Using SevenNet, I obtained the change in volume per atom and substitution energy of 9 point defects in crystals that contain oxygen at the SevenNet-l3i5 level. These calculated values are listed in the table.

```
crystal,crystal structure,defect,change in volume (%),substitution energy (eV)
SiO2,C2,"F-doped, cell of 24 atoms",0.533,2.2
Mg4ZnO5,R-3m,"F-doped, cell of 40 atoms",1.484,0.8
SiGeSn2O8,Cmmm,"Sb-doped, cell of 24 atoms",1.522,1.4
TiO2,C2,"F-doped, cell of 24 atoms",1.607,-0.2
LuAl2GaO6,R3,"Cd-doped, cell of 40 atoms",3.042,2.9
ZnGeO3,Pnma,"P-doped, cell of 40 atoms",3.727,4.6
Mg3ZnO4,Pmm2,"Cl-doped, cell of 32 atoms",4.396,3.3
ZrNbO4,P-4m2,"P-doped, cell of 24 atoms",6.990,4.6
CsO,Immm,"Cl-doped, cell of 32 atoms",9.231,-1.0
```

In this table I find no clear relation between the change in volume per atom and the substitution energy.

All defects are neutral, and their energies refer to atoms exchanged with the pure elements.